### Crystals that contain silicon, with calculated band gap, effective electron mass and mean nearest-neighbour distance

The table below lists band gap, effective electron mass and mean nearest-neighbour distance for 13 crystals that contain silicon, calculated with WC in SIESTA 5.4.2.

| crystal | band gap (eV) | electron mass (mₑ) | mean nearest-neighbour distance (Å) |
|---|---|---|---|
| SiO2 (Ima2) | 6.526 | 1.293 | 1.630 |
| HfSi2O6 (C222) | 5.135 | 0.570 | 1.663 |
| SnSiO4 (I4_1/amd) | 1.756 | 0.276 | 1.723 |
| ScInSiGeO7 (P1) | 3.167 | 0.422 | 1.771 |
| MgSiO3 (C2/m) | 4.305 | 0.376 | 1.785 |
| Si3SnO8 (C2/m) | 2.892 | 0.380 | 1.816 |
| ZnSiO3 (R32) | 3.317 | 0.313 | 1.841 |
| Na2SiO3 (Cmc2_1) | 3.946 | 0.468 | 1.856 |
| CdSiO3 (R32) | 1.615 | 0.251 | 1.902 |
| SiGeSn2O8 (Pmmm) | 0.480 | 0.180 | 1.924 |
| In4SiO8 (C2/m) | 0.926 | 0.208 | 1.983 |
| MgHgSi2S6 (R3) | 1.289 | 0.415 | 2.349 |
| Li2HgSiSe4 (I-42m) | 1.361 | 0.158 | 2.394 |

The effective electron mass ranges from 0.158 mₑ for Li2HgSiSe4 to 1.293 mₑ for SiO2. A larger effective electron mass mostly goes together with a larger band gap in this table. Compared with MgSiO3, ScInSiGeO7 has a larger effective electron mass, 0.422 mₑ against 0.376 mₑ. Its band gap, however, is smaller: 3.167 eV against 4.305 eV.